Comparing effective electron mass and lattice parameter a across crystals of space group Cmmm that contain oxygen

We used VASP 6.6.1 with rSCAN to calculate the effective electron mass and lattice parameter a of 7 crystals of space group Cmmm that contain oxygen. The table shows what came out.

| crystal | electron mass (mₑ) | a (Å) |
|---|---|---|
| HgPt3O6 | 5.45 | 7.295 |
| CdPt3O6 | 2.60 | 7.234 |
| ZnPt3O6 | 1.65 | 7.117 |
| VAlO4 | 0.94 | 6.152 |
| VGaO4 | 0.82 | 6.275 |
| ZrGeO4 | 0.40 | 6.532 |
| HfGeO4 | 0.37 | 6.489 |

Looking at the lattice parameter a, the two ends are HgPt3O6 (7.295 Å) and VAlO4 (6.152 Å). Crystals with a larger effective electron mass mostly also have a larger lattice parameter a. VAlO4 and ZrGeO4 depart from this pattern. The effective electron mass is larger for VAlO4 (0.94 mₑ) than for ZrGeO4 (0.40 mₑ), yet the lattice parameter a of VAlO4, at 6.152 Å, is smaller than the 6.532 Å found for ZrGeO4. We can follow a single element down its group in ZnPt3O6 7.117 Å, CdPt3O6 7.234 Å, HgPt3O6 7.295 Å. The lattice parameter a increases at each step. For the 3 crystals in the table that contain platinum, the mean lattice parameter a comes to 7.215 Å. For all the others it is 6.362 Å.